# Crystals that contain nickel: density, basal-plane product of resistivity and mean free path and mean nearest-neighbour distance

The table covers 15 crystals that contain nickel. Their density, basal-plane product of resistivity and mean free path and mean nearest-neighbour distance were obtained from calculations with PBEsol in Quantum ESPRESSO 7.5.

| crystal | density (g/cm³) | basal-plane product of resistivity and mean free path (×10⁻¹⁶ Ω m²) | mean nearest-neighbour distance (Å) |
|---|---|---|---|
| NiPdSi4 (P4/mmm) | 5.3 | 13.7 | 2.38 |
| YNi2P2 (I4/mmm) | 6.5 | 17.0 | 2.39 |
| Al2Ni (P-3m1) | 4.6 | 10.1 | 2.45 |
| GaNiCu (P3m1) | 8.7 | 8.5 | 2.46 |
| NiCu2 (I4/mmm) | 9.4 | 6.1 | 2.47 |
| AlNi (P4/mmm) | 6.1 | 7.2 | 2.48 |
| Al2NiCu (P4/mmm) | 6.0 | 9.9 | 2.50 |
| Al3NiCu2 (P-3m1) | 6.0 | 11.7 | 2.50 |
| AlNiCu2 (R-3m) | 7.4 | 7.2 | 2.50 |
| Al3NiIrRu (P4mm) | 9.4 | 12.5 | 2.53 |
| Al3NiCuPt (P4mm) | 8.5 | 9.3 | 2.54 |
| NiIrRu2 (P-6m2) | 14.6 | 5.4 | 2.57 |
| NiMo (P4/mmm) | 10.1 | 4.7 | 2.60 |
| NiPt (R-3m) | 16.2 | 4.4 | 2.60 |
| NiMo (WC type) | 9.9 | 5.3 | 2.62 |

Where the density is higher, the basal-plane product of resistivity and mean free path is usually smaller. The trend does not hold for Al3NiIrRu compared with AlNi. With a density of 9.4 g/cm³ against 6.1 g/cm³, Al3NiIrRu still has the larger basal-plane product of resistivity and mean free path, 12.5 ×10⁻¹⁶ Ω m² against 7.2 ×10⁻¹⁶ Ω m². The largest basal-plane product of resistivity and mean free path belongs to YNi2P2 and the smallest basal-plane product of resistivity and mean free path to NiPt.